### Results: outward shift of the neighbours, maximum shift of a host atom and density of states near the Fermi level for point defects in crystals that contain hafnium

The table below lists the outward shift of the neighbours, maximum shift of a host atom and density of states near the Fermi level of 8 point defects in crystals that contain hafnium, which I calculated with PBEsol in VASP 6.6.1.

```
crystal	crystal structure	defect	mean outward shift of neighbours (Å)	max. shift of a host atom (Å)	DOS within 0.4 eV of the Fermi level (states/eV per atom)
Hf2TiC2N	I4mm	Hf vacancy (next to 5 C and 1 N), cell of 29 atoms	0.057	0.140	0.267
Zr2Hf2CN3	R-3m	Hf vacancy, cell of 31 atoms	0.108	0.111	0.230
HfC	rock salt	C vacancy, cell of 31 atoms	0.075	0.075	0.189
Zr3HfN4	Pm-3m	Hf-on-Zr antisite, cell of 32 atoms	-0.037	0.038	0.303
Hf2Si2PI	P4mm	Si vacancy, cell of 23 atoms	-0.009	0.075	0.321
HfTiCN	R3m	C vacancy (next to 6 Ti), cell of 31 atoms	0.101	0.119	0.275
Hf2Nb2PC2N	I4/mmm	N-on-P antisite, cell of 32 atoms	-0.143	0.166	0.399
Hf2Ge	I4/mcm	Ge vacancy, cell of 23 atoms	-0.022	0.049	0.539
```

The density of states near the Fermi level ranges from 0.189 states/eV per atom for the C vacancy in HfC to 0.539 states/eV per atom for the Ge vacancy in Hf2Ge. As a rule in this table, a larger outward shift of the neighbours goes together with a lower density of states near the Fermi level. One pair that does not fit is the Hf vacancy in Zr2Hf2CN3 (outward shift of the neighbours 0.108 Å, density of states near the Fermi level 0.230 states/eV per atom) and the C vacancy in HfC (outward shift of the neighbours 0.075 Å, density of states near the Fermi level 0.189 states/eV per atom). The outward shift of the neighbours of the Hf vacancy in Zr2Hf2CN3 is larger, and still its density of states near the Fermi level is higher. Mean density of states near the Fermi level: 0.272 states/eV per atom for the 5 crystals that contain carbon, 0.388 states/eV per atom for the others.